**Mean nearest-neighbour distance and density of states near the Fermi level for a set of films with (010) faces**

This table gives calculated values of the mean nearest-neighbour distance and density of states near the Fermi level for 9 films with (010) faces. The calculations used PBEsol as implemented in Quantum ESPRESSO.

| crystal | crystal structure | film | mean nearest-neighbour distance (Å) | DOS within 0.2 eV of the Fermi level (states/eV per atom) |
|---|---|---|---|---|
| PdPtGe2(010) | Pmn2_1 | 17.2 Å | 2.4836 | 0.4 |
| NiCu5(010) | Cmmm | 15.9 Å | 2.4798 | 0.4 |
| TaNb2C3(010) | Immm | 6.7 Å | 2.1492 | 0.4 |
| PtGe2(010) | – | 12 Å, Ge at the surface | 2.4764 | 0.4 |
| ZrHf2Ti2N5(010) | Imm2 | 8.8 Å | 2.1228 | 0.5 |
| TiNb2CN2(010) | Imm2 | 8.7 Å | 2.1090 | 0.5 |
| HfTi2CN2(010) | Imm2 | 4.3 Å | 2.0895 | 0.5 |
| ZrTiNbN3(010) | Imm2 | 8.8 Å | 2.1212 | 0.5 |
| TiIrO4(010) | P2_1/c | 9.2 Å | 1.8735 | 0.5 |

Among these crystals, the mean nearest-neighbour distance is largest for PdPtGe2(010) and smallest for TiIrO4(010), at 2.4836 Å and 1.8735 Å respectively. Crystals with a higher density of states near the Fermi level tend to have a smaller mean nearest-neighbour distance.